The following table gives calculated substitution energy and distance to the site's neighbours for 13 bismuth-doped crystals. The calculations used PET-OMat-S+D3(BJ) as implemented in UPET 0.3.1.

| crystal | crystal structure | defect | substitution energy (eV) | mean distance to neighbours (Å) |
|---|---|---|---|---|
| WMoTeS3 | P3m1 | Bi-doped, cell of 24 atoms | 0.82 | 2.89 |
| WSnSeS3 | P3m1 | Bi-doped, −1% biaxial strain in the (0001) plane, cell of 24 atoms | 1.74 | 2.88 |
| MoTeS | – | Bi-doped, sheet, cell of 36 atoms | 0.87 | 2.86 |
| WSeS | P3m1 | Bi-doped, cell of 36 atoms | 1.97 | 2.86 |
| WS2 | P6_3/mmc | Bi-doped, cell of 24 atoms | 2.52 | 2.85 |
| Ga4TeSe2S | P3m1 | Bi-doped, cell of 32 atoms | 1.22 | 2.75 |
| Sr2ZrSnO6 | I4/m | Bi-doped, cell of 30 atoms | 5.58 | 2.70 |
| MoS2 | R3m | Bi-doped, cell of 36 atoms | 5.48 | 2.69 |
| Zr2HfS6 | P-3m1 | Bi-doped, cell of 36 atoms | 4.92 | 2.69 |
| Ga2SeS | P-6m2 | Bi-doped, cell of 32 atoms | 2.54 | 2.68 |
| Ge2SnO6 | C2/c | Bi-doped, cell of 36 atoms | 2.28 | 2.28 |
| ZrHf3O8 | Pmm2 | Bi-doped, cell of 24 atoms | 8.19 | 2.22 |
| MgGa2GeN4 | Pmm2 | Bi-doped, +2% biaxial strain in the (001) plane, cell of 32 atoms | 3.47 | 2.20 |

The distance to the site's neighbours is largest for Bi-doped WMoTeS3, with 2.89 Å, and smallest for Bi-doped MgGa2GeN4, with 2.20 Å. Crystals with a higher substitution energy generally have a smaller distance to the site's neighbours. One departure from the trend concerns Bi-doped Sr2ZrSnO6 and Bi-doped Ge2SnO6. The substitution energy is 5.58 eV for Bi-doped Sr2ZrSnO6 and 2.28 eV for Bi-doped Ge2SnO6, while the distance to the site's neighbours is 2.70 Å and 2.28 Å respectively, so the distance to the site's neighbours of Bi-doped Sr2ZrSnO6 is larger. The 9 crystals that contain sulfur have a mean distance to the site's neighbours of 2.79 Å. For the others, the mean is 2.35 Å.

All defects are treated as neutral. Their energies are given for exchange of atoms with the pure elements.